The minimum direct gap, ionisation energy and electron affinity of 7 films with (0001) faces are collected here. Each value is the result of a calculation with PBE+D3(BJ) in CP2K 2026.2. The crystal structures were relaxed beforehand with PBEsol.

```
crystal        crystal structure    film  minimum direct gap (eV)  ionisation energy (eV)  electron affinity (eV)
SiO2(0001)                P3_221   9.1 Å                    3.768                   8.421                     4.7
Ga2O3(0001)                 R-3c   6.7 Å                    3.204                   7.281                     4.1
Al2O3(0001)                 R-3c   6.5 Å                    5.185                   7.217                     2.1
In2S3(0001)                 R-3c   8.8 Å                    1.892                   6.949                     5.1
Lu2O3(0001)                P-3m1  11.4 Å                    3.816                   6.504                     2.8
Ga3NO3(0001)              P6_3/m   7.8 Å                    0.771                   5.315                     4.6
AlInTe3(0001)                R-3   6.5 Å                    0.674                   5.106                     4.7
```

There is a broad trend in the table. A larger electron affinity tends to go with a smaller minimum direct gap, though not in every case. SiO2(0001) and Ga3NO3(0001) go against this. Although SiO2(0001) has the larger electron affinity of the two (4.7 eV and 4.6 eV), its minimum direct gap of 3.768 eV is larger than the 0.771 eV of Ga3NO3(0001). The minimum direct gap ranges from 0.674 eV for AlInTe3(0001) to 5.185 eV for Al2O3(0001).